Crystals that contain gallium and their calculated effective electron mass and band gap

The table lists the effective electron mass and band gap of 15 crystals that contain gallium. All values were calculated with PBE+D3(BJ) in SIESTA 5.4.2. The structures used here were not relaxed with the same method. Their relaxation had been done with PBEsol.

```
crystal	electron mass (mₑ)	band gap (eV)
Al2GaIn2As5 (R3m)	0.05	0.4
Ga3SbAsP (Cm)	0.05	0.5
GaIn4AsP4 (Cm)	0.06	0.6
AlGaInAs3 (Fdd2)	0.05	0.7
AlGaInAs3 (P1)	0.05	0.7
AlGaIn2S6 (Cm)	0.45	1.1
Ga5CuS8 (P-42m)	0.20	1.2
Al2GaIn2P5 (Cm)	0.15	1.2
GaAlP2 (Pmc2_1)	0.31	1.4
Al2GaInO6 (Pm)	0.40	2.0
MgGa2GeN4 (I-4)	0.18	2.0
Ga2O3 (C2/m)	0.23	2.2
Al4GaInN6 (Cm)	0.27	2.3
La2AlGaO6 (P4/mcc)	0.61	3.5
La2AlGaO6 (P4/mbm)	0.60	3.5
```

In most cases, the crystal with the larger band gap also has the larger effective electron mass. MgGa2GeN4 and AlGaIn2S6 form an exception. MgGa2GeN4 has the larger band gap of the two, with 2.0 eV against 1.1 eV. Its effective electron mass, however, is smaller, with 0.18 mₑ against 0.45 mₑ. 4 crystals in the table contain oxygen. Their mean effective electron mass is 0.46 mₑ. The mean for the other crystals is 0.17 mₑ.